Band gap and electron affinity of sheets that contain cadmium

What this table holds is the band gap and electron affinity of 7 sheets that contain cadmium. None of it is measured: every value comes from LDA calculations run in Quantum ESPRESSO. The crystal structures were relaxed beforehand with PBE+D3(BJ), and these calculations start from those structures.

| crystal | form | band gap (eV) | electron affinity (eV) |
|---|---|---|---|
| HfCdCl6 | single layer | 3.5 | 4.62 |
| CdF2 | turned 180°, F over F | 3.4 | 5.82 |
| CdCl2 | 3 layers | 3.4 | 4.76 |
| CaCdH4O4 | 3 layers | 2.6 | 2.23 |
| CdI2 | 3 layers | 2.1 | 4.34 |
| CdPbI4 | 2 layers | 2.0 | 4.32 |
| CdPb3O4 | single layer | 1.4 | 2.91 |

If you run down the column, HfCdCl6 has the largest band gap at 3.5 eV, and CdPb3O4 has the smallest at 1.4 eV. Looking across the table, a larger electron affinity tends to come with a larger band gap. The tendency does not hold for every pair. CdPbI4 has the larger electron affinity (4.32 eV against 2.23 eV for CaCdH4O4), yet its band gap of 2.0 eV is smaller than that of CaCdH4O4, at 2.6 eV.